The change in volume per atom and substitution energy of point defects in crystals that contain nickel from calculation

I ran PBEsol calculations in the unnamed code for 7 point defects in crystals that contain nickel, and the table gives their change in volume per atom and substitution energy.

```
crystal  crystal structure                      defect  change in volume (%)  substitution energy (eV)
NiSi2             fluorite  Cu-doped, cell of 48 atoms                 -0.34                      -0.5
In3Ni2               P-3m1  Cu-doped, cell of 30 atoms                  0.56                       0.4
ZnBe6Ni               R-3m  Fe-doped, cell of 32 atoms                  1.21                       0.1
Ni                     fcc  Rh-doped, cell of 27 atoms                  1.51                       0.2
Ni3Si           Cu3Au type  Pd-doped, cell of 32 atoms                  1.56                       0.4
AlNi             CsCl type  Cd-doped, cell of 32 atoms                  2.97                       2.5
FeNi3           Cu3Au type  Pb-doped, cell of 32 atoms                  3.77                       2.2
```

- At the top of the change in volume per atom range is Pb-doped FeNi3 with 3.77 %, and at the bottom is Cu-doped NiSi2 with -0.34 %.
- The change in volume per atom and the substitution energy tend to move together in this set: crystals with a larger change in volume per atom usually have a higher substitution energy.
- Against this trend, Rh-doped Ni has a substitution energy of 0.2 eV, which is lower than the 0.4 eV of Cu-doped In3Ni2, although its change in volume per atom of 1.51 % is larger than the 0.56 % of Cu-doped In3Ni2.

Defect energies are for atoms exchanged with the pure elements, and the defects are neutral.